## Calculated densities of crystals that contain palladium

For 10 crystals that contain palladium, the densities were calculated with PBE in VASP. The values are given below. Unlike the other columns, the mean atomic mass is fixed by the formula.

```
crystal     structure  mean atomic mass (u)  density (g/cm³)
Pd4Pt          I4/mmm                   124             12.6
Pd2Bi2Te         R-3m                   152              9.8
Hf3Pd      Cu3Au type                   160             13.2
NaPdC          P4/mmm                    47              4.8
Pd3Pt           Fm-3m                   129             13.8
Pd3GeP          Pm-3m                    85              7.2
Tl3Pd      Cu3Au type                   180             11.8
PdGe2     cubic Laves                    84              7.7
PdPtSe2         P-6m2                   115              8.8
PdB3             R-3m                    35              6.3
```

Density: maximum for Pd3Pt (13.8 g/cm³), minimum for NaPdC (4.8 g/cm³). Where the density is higher, the mean atomic mass is mostly higher too. Against the tendency, the mean atomic mass of Pd3Pt is lower than that of Tl3Pd (129 u against 180 u), although Pd3Pt has the higher density (13.8 g/cm³ against 11.8 g/cm³). Although the atoms of Tl3Pd are heavier on average than those of Pd3Pt, its density is lower. The volume per atom is 25.25 Å³ for Tl3Pd and 15.49 Å³ for Pd3Pt, and since density is mean atomic mass over volume per atom, the larger volume explains the result.